### Results for crystals that contain selenium: volume per atom and density

The table lists the volume per atom and density of 8 crystals that contain selenium. All values were calculated with PBE in VASP.

| crystal | structure | volume per atom (Å³) | density (g/cm³) |
|---|---|---|---|
| Sb5Se | P-3m1 | 31.3 | 6.1 |
| Pd2PtSe6 | P-31m | 20.9 | 7.8 |
| Ga2SnSe | C2 | 28.2 | 5.0 |
| BaCd3Se4 | P-62m | 38.3 | 4.3 |
| SrSnSe3 | cubic perovskite | 30.3 | 4.9 |
| Ru3Se | Cu3Au type | 14.5 | 11.0 |
| Ga2GeSe2 | R-3m | 22.7 | 5.4 |
| Sn15Se17 | Cm | 28.3 | 5.7 |

In most cases, a higher density goes with a smaller volume per atom. Compare Sb5Se with Ga2SnSe. The density is higher for Sb5Se (6.1 g/cm³) than for Ga2SnSe (5.0 g/cm³). Still, the volume per atom of Sb5Se is larger, at 31.3 Å³ against 28.2 Å³. Sb5Se has the larger volume per atom, yet it is the denser of the two. The reason is the mean atomic mass, 114.63 u for Sb5Se and 84.28 u for Ga2SnSe. The heavier atoms more than make up for the extra volume. The density ranges from 4.3 g/cm³ for BaCd3Se4 to 11.0 g/cm³ for Ru3Se.